**Crystals of space group P3m1 that contain nitrogen: lattice parameter a and formation energy**

We calculated the lattice parameter a and formation energy of 19 crystals of space group P3m1 that contain nitrogen. The method was rev-vdW-DF2, and the program was VASP.

| crystal | a (Å) | formation energy (eV/atom) |
|---|---|---|
| ScAlBN3 | 2.96 | -0.938 |
| AlB2PN2 | 2.60 | -0.718 |
| GaB2PN2 | 2.59 | -0.670 |
| ScGa2BN4 | 3.05 | -0.646 |
| MgGeN2 | 3.23 | -0.518 |
| Ga2B4PN5 | 2.57 | -0.477 |
| InB2PN2 | 2.67 | -0.474 |
| Al2GaB3N6 | 2.80 | -0.449 |
| Al3Sb2As3N4 | 3.14 | -0.396 |
| GaInN2 | 3.38 | -0.230 |
| AgBiNF | 3.46 | -0.226 |
| AlGa3B2N6 | 2.94 | -0.159 |
| ScGa3B2N6 | 2.96 | -0.139 |
| AlInB2N4 | 2.91 | -0.051 |
| B2SbN3 | 2.74 | -0.010 |
| Ga8As3N5 | 3.21 | -0.004 |
| GaB3Sb2N2 | 3.02 | 0.295 |
| Ga3B3Sb2N4 | 2.94 | 0.353 |
| GaInBN3 | 2.91 | 0.404 |

The data give no sign of a systematic connection between lattice parameter a and formation energy. Of all crystals listed, AgBiNF has the largest lattice parameter a (3.46 Å). Ga2B4PN5 has the smallest lattice parameter a (2.57 Å). Consider AlB2PN2 2.60 Å, GaB2PN2 2.59 Å, InB2PN2 2.67 Å. Here one element is replaced by the next one down its group, but the lattice parameter a does not follow a single trend. The 14 crystals that contain boron have a mean lattice parameter a of 2.83 Å. For the others, the mean is 3.28 Å. Whether every crystal listed here can be made is not shown by these calculations. Some are known only on paper.